# Table: minimum direct gaps of crystals of four elements

This table holds the calculated minimum direct gaps of 10 crystals of four elements. The calculations were done in VASP 6.6.1 at the SCAN level. All calculations start from structures relaxed beforehand with r2SCAN+rVV10. No calculation is involved in the mean atomic mass. It is fixed by the formula.

| crystal | structure | mean atomic mass (u) | minimum direct gap (eV) |
|---|---|---|---|
| Pb4Sb2Te2S5 | R-3m | 114 | 0.38 |
| GeBiSb3Te7 | P3m1 | 128 | 0.32 |
| ScGeSbS4 | R3m | 53 | 0.67 |
| GaB2PN2 | Amm2 | 25 | 1.27 |
| ScGeSbSe4 | R3m | 79 | 0.32 |
| Pb4Bi2Te2S5 | R-3m | 128 | 0.57 |
| Ge4TeSe2S | Pm | 76 | 0.94 |
| Mn2P2Se3S3 | R3 | 50 | 1.76 |
| Pb4As2Te2S5 | R-3m | 107 | 0.40 |
| Ni2P2Se3S3 | R3 | 51 | 1.63 |

In most cases, the crystal with the larger minimum direct gap has the lower mean atomic mass. Pb4Bi2Te2S5 and ScGeSbSe4 go against this tendency. With a minimum direct gap of 0.57 eV, Pb4Bi2Te2S5 is above ScGeSbSe4 (0.32 eV), while the mean atomic mass of Pb4Bi2Te2S5, 128 u, is higher than that of ScGeSbSe4, 79 u. Stepping down the group in Pb4As2Te2S5 0.40 eV, Pb4Sb2Te2S5 0.38 eV, Pb4Bi2Te2S5 0.57 eV, the minimum direct gap goes up at some steps and down at others. Among the entries, 3 crystals contain phosphorus. Their minimum direct gap averages 1.55 eV, and that of the other crystals 0.51 eV.